# Table of densities of states near the Fermi level for crystals of space group Pmm2

For 13 crystals of space group Pmm2, the densities of states near the Fermi level were calculated with r2SCAN+rVV10 using VASP. The values are given below. The structures used were not relaxed with the present method but had been relaxed earlier with r2SCAN. No calculation is needed for the mean atomic mass, which is fixed by the formula of each crystal.

| crystal | mean atomic mass (u) | DOS within 0.2 eV of the Fermi level (states/eV per atom) |
|---|---|---|
| Si5C3 | 22.1 | 0.18 |
| NbVCN | 42.5 | 0.52 |
| K2Ga2TeSO2 | 51.2 | 0.15 |
| Zr2TaNbN4 | 64.0 | 0.31 |
| Zr2TiWSi4 | 65.8 | 0.40 |
| TaNbCN | 75.0 | 0.53 |
| AlGa3Sb3N | 76.9 | 0.12 |
| TiTaCo5Ru | 78.1 | 0.96 |
| TaNb3As2P2 | 83.9 | 0.15 |
| Ta2WMoN4 | 87.2 | 0.38 |
| HfTiW2Si4 | 88.3 | 0.43 |
| CuAuPdSn | 121.4 | 0.35 |
| AgAu2Sn | 155.1 | 0.28 |

The highest density of states near the Fermi level in the table is found for TiTaCo5Ru (0.96 states/eV per atom), and the lowest density of states near the Fermi level for AlGa3Sb3N (0.12 states/eV per atom). The values of density of states near the Fermi level show no clear dependence on mean atomic mass here. AlGa3Sb3N and TiTaCo5Ru have almost the same mean atomic mass (76.9 u and 78.1 u), but clearly differ in density of states near the Fermi level (0.12 states/eV per atom and 0.96 states/eV per atom).